Effective hole mass, effective electron mass and band gap of sheets that contain sulfur

We consider 16 sheets that contain sulfur. Their effective hole mass, effective electron mass and band gap were calculated with SIESTA at the LDA level and are listed below. All structures were first relaxed with PBE+D3(BJ), and the calculations were then performed on them.

```
crystal	form	hole mass (mₑ)	electron mass (mₑ)	band gap (eV)
Bi2S2O	single layer	0.1	0.12	0.9
Hf2SeS3	2 layers	0.2	0.38	0.6
Hf4TiS10	single layer	0.2	0.53	0.5
In4TeSeS2	single layer	0.3	0.20	1.3
ZrSnSe3S	single layer	0.3	0.55	0.7
Hf2TiSnS8	single layer	0.3	0.33	0.5
PtSnSe2S2	2 layers	0.3	0.51	0.5
Sb4Te3S3	single layer	0.4	0.14	0.8
W2SeS3	single layer	0.4	0.40	1.8
WMoSe3S	single layer	0.6	0.49	1.6
WMo2Se3S3	single layer	0.6	0.55	1.7
W3MoS8	2 layers	0.9	0.65	1.2
Pd3P2S8	2 layers	1.1	2.09	1.5
GaInS2	2 layers	3.3	0.19	1.4
Ga5InSe4S2	2 layers	3.5	0.15	1.4
BiSbS3	2 layers	4.0	0.41	0.7
```

The effective electron mass ranges from 0.12 mₑ for Bi2S2O to 2.09 mₑ for Pd3P2S8. No clear connection between the effective hole mass and the effective electron mass can be seen among these crystals.